Calculated densities of states near the Fermi level of crystals of three elements

The table lists the densities of states near the Fermi level of 12 crystals of three elements, as calculated at the PBE+U level with GPAW. The crystal structures had been relaxed beforehand with PBEsol. Unlike the other quantities, the mean atomic mass follows from the composition alone and was not obtained from the calculations.

| crystal | structure | DOS within 0.2 eV of the Fermi level (states/eV per atom) | mean atomic mass (u) |
|---|---|---|---|
| NbVO4 | Cmmm | 0.334 | 34.6 |
| TaVS5 | I4mm | 0.554 | 56.0 |
| SrFeO3 | cubic perovskite | 0.140 | 38.3 |
| Ni2NF | R3m | 0.424 | 37.6 |
| CoSbS3 | P4mm | 0.376 | 55.4 |
| ScFeO3 | R3m | 0.139 | 29.8 |
| SrIrO3 | cubic perovskite | 0.833 | 65.6 |
| ReMoO6 | P4mm | 0.167 | 47.3 |
| ScNiO3 | P4mm | 0.195 | 30.3 |
| RuBiO3 | P4mm | 0.481 | 71.6 |
| Y2PdO4 | I4/mmm | 0.254 | 49.7 |
| VGaSe4 | Cmmm | 0.529 | 72.8 |

The density of states near the Fermi level and the mean atomic mass are found to rise together in most cases. A departure from this tendency is seen for NbVO4 and ReMoO6. Although the density of states near the Fermi level of NbVO4 (0.334 states/eV per atom) is higher than that of ReMoO6 (0.167 states/eV per atom), its mean atomic mass is lower, at 34.6 u against 47.3 u. The extremes of the density of states near the Fermi level are given by SrIrO3 with 0.833 states/eV per atom at the upper end and by ScFeO3 with 0.139 states/eV per atom at the lower end.